# A table of calculated defect formation energy and gap between filled and empty levels for point defects in crystals that contain tellurium

For 9 point defects in crystals that contain tellurium, the defect formation energy and gap between filled and empty levels were computed at the rev-vdW-DF2 level with CP2K. The values are given in the table.

| crystal | crystal structure | defect | defect formation energy (eV) | gap between filled and empty levels (eV) |
|---|---|---|---|---|
| WMo3Te6Se2 | Pmm2 | Te interstitial, cell of 25 atoms | 4.25 | 0.2 |
| WTeSe | P-6m2 | W-on-Te antisite, −0.5% biaxial strain in the (0001) plane, cell of 24 atoms | 3.89 | 0.0 |
| W2TeSe3 | P3m1 | Se vacancy (site 1 of 3), cell of 23 atoms | 3.34 | 0.3 |
| WMoTe4 | P-6m2 | Te vacancy (next to 3 Mo), cell of 23 atoms | 2.95 | 0.1 |
| W2Mo2Te7S | Pm | Te vacancy (site 6 of 7), cell of 23 atoms | 2.39 | 0.0 |
| SnPbTeSe | R3m | Pb vacancy, cell of 27 atoms | 1.88 | 0.0 |
| Ge2BiSb3Te8 | Pm | Te vacancy (site 6 of 8), cell of 27 atoms | 1.39 | 0.2 |
| SnSb2Te4 | R-3m | Sb vacancy, cell of 27 atoms | 1.10 | 0.0 |
| ScGe2SbTe5 | P3m1 | Sc-on-Sb antisite, cell of 36 atoms | -2.62 | 0.6 |

Of the crystals listed, the Te interstitial in WMo3Te6Se2 had the highest defect formation energy (4.25 eV) and the Sc-on-Sb antisite in ScGe2SbTe5 the lowest (-2.62 eV). The defect formation energy and the gap between filled and empty levels did not follow each other in any evident way. Averaged over the 3 crystals that contain antimony, the defect formation energy was -0.04 eV. The remaining crystals averaged 3.12 eV. Only neutral defects were considered, with energies referenced to atoms exchanged with the pure elements.